For 14 crystals that contain manganese, the band gap on the k-point mesh and net spin moment per atom were calculated with r2SCAN, using VASP. The results are collected in the table that follows. The crystal structures used here had previously been relaxed with PBE+U. A gap below 0.1 eV counts as zero. The mean atomic mass in the table is not a result of the calculations. It follows directly from the chemical formula.

```
crystal,structure,mean atomic mass (u),gap on the k-point mesh (eV),net moment per atom (μB)
KMnP3O9,P-6c2,23.6,3.8,0.00
LiTaMnO4,P4_322,43.8,3.2,0.00
Li2MnSiO4,Pmn2_1,20.1,3.2,0.00
MnAlBO4,Ccc2,22.4,3.0,0.00
SrMnSn2O7,Ama2,44.7,1.4,0.27
Na2VMn2O7,P-1,26.6,0.7,0.58
MnInCu2F7,Imma,39.1,0.5,0.00
V8MnHg3O16,Pm,47.2,0.2,0.25
Mn3Ni4PbO12,Im-3,39.9,0.0,0.75
Ti4Mn2Ag3O13,C2/m,37.9,0.0,0.32
Sr3MnIrO7,I4mm,51.8,0.0,0.39
Ba2MnGaO5,Ima2,53.3,0.0,0.44
RbNbMn3O9,Pmn2_1,34.8,0.0,0.64
Mn2CuF6,P4_2/mnm,31.9,0.0,1.00
```

As a rule, though not without exceptions, the band gap on the k-point mesh falls as the net spin moment per atom rises. The trend fails for Na2VMn2O7 against Ti4Mn2Ag3O13: Na2VMn2O7 leads in net spin moment per atom (0.58 μB against 0.32 μB), but its band gap on the k-point mesh is larger (0.7 eV against 0.0 eV).

It should be kept in mind that such calculations say nothing about whether every one of these crystals can be synthesised. Some are known only as theoretical structures.